The 8 crystals of space group I-42m that contain tellurium in this table are compared by lattice parameter c, mean nearest-neighbour distance and formation energy. The calculations used r2SCAN+SOC and were run in the unnamed plane-wave code.

```
crystal      c (Å)  mean nearest-neighbour distance (Å)  formation energy (eV/atom)
Mg2GaAgTe4  12.472                               2.6997                     −0.6784
Cu2HgPbTe4  12.576                               2.6558                     −0.1554
CdAg2SiTe4  12.700                               2.6441                     −0.2132
CdAg2GeTe4  12.771                               2.6968                     −0.2036
Li2HgPbTe4  12.847                               2.7668                     −0.5173
CdAg2SnTe4  13.041                               2.7930                     −0.2624
Th4AsP3Te4  17.508                               3.0477                     −1.3403
Th4As3PTe4  17.632                               3.0857                     −1.3518
```

In most of the table, where the formation energy is higher, the mean nearest-neighbour distance is smaller. CdAg2SnTe4 and Mg2GaAgTe4 run against this tendency. Although the formation energy of CdAg2SnTe4 is higher, −0.2624 eV/atom as against −0.6784 eV/atom, its mean nearest-neighbour distance (2.7930 Å) is larger than that of Mg2GaAgTe4 (2.6997 Å).